**The formation energy and density of states near the Fermi level of crystals that contain indium**

In the table below are the formation energy and density of states near the Fermi level of 11 crystals that contain indium. These values were not taken from elsewhere but calculated by us with PBE in VASP. Not all of the crystals considered here are necessarily accessible in practice, as calculations of this kind cannot show that, and some exist only on paper.

| crystal | formation energy (eV/atom) | DOS within 0.2 eV of the Fermi level (states/eV per atom) |
|---|---|---|
| NaInSe (P4/mmm) | -0.465 | 0.3 |
| TiInN2 (C2/m) | -0.453 | 0.4 |
| Sr2GaIn2Pb (P3m1) | -0.399 | 0.6 |
| Ga3InSb2P2 (R3m) | -0.192 | 0.0 |
| AlIn2As2N (Imm2) | -0.143 | 0.1 |
| Mn2In2N3Cl3 (P-6m2) | -0.047 | 0.2 |
| In2AuSn2 (C2/m) | -0.033 | 0.4 |
| InP (rock salt) | 0.009 | 0.6 |
| GaIn2 (P-62m) | 0.035 | 0.5 |
| Zn3In (Pmm2) | 0.109 | 0.3 |
| AlInHg (half-Heusler) | 0.166 | 0.4 |

No consistent trend links the density of states near the Fermi level to the formation energy across these crystals.